Calculated values of the work function, density of states near the Fermi level and surface energy are reported here for 12 films that contain platinum. All calculations were carried out in GPAW 26.7.0 at the PBEsol level.

```
crystal         crystal structure   film  work function (eV)  DOS within 0.2 eV of the Fermi level (states/eV per atom)  surface energy (J/m²)
CoPtSeO(11-20)                R3m  9.2 Å                5.13                                                       0.84                  0.723
AlPt(110)               CsCl type  6.5 Å                4.84                                                       0.42                  1.213
PtGe(001)                    Pnma  9.1 Å                4.75                                                       0.46                  1.392
TiPtGe2(100)               Pmn2_1  5.5 Å                4.52                                                       0.64                  1.603
PtSi(010)                    Pnma  9.0 Å                5.04                                                       0.36                  1.701
Pt2Si(100)                 I4/mmm  3.9 Å                5.43                                                       0.45                  1.774
Pd2Pt3(100)                  C2/m  4.0 Å                5.24                                                       1.53                  1.887
PtIrSiGe(100)              Pmn2_1  5.4 Å                4.82                                                       0.48                  1.917
VPtSi(110)           half-Heusler  8.2 Å                4.63                                                       0.81                  1.931
Cu3Pt(010)                   C2/m  8.1 Å                4.68                                                       0.33                  1.989
ZrPt(001)                    Cmcm  8.5 Å                4.16                                                       0.78                  2.118
CuPt(11-20)                  R-3m  9.5 Å                4.92                                                       0.59                  2.204
```

The lowest density of states near the Fermi level was calculated for Cu3Pt(010) and the highest for Pd2Pt3(100), with values of 0.33 states/eV per atom and 1.53 states/eV per atom respectively. No clear relation between the density of states near the Fermi level and the surface energy is seen in this table.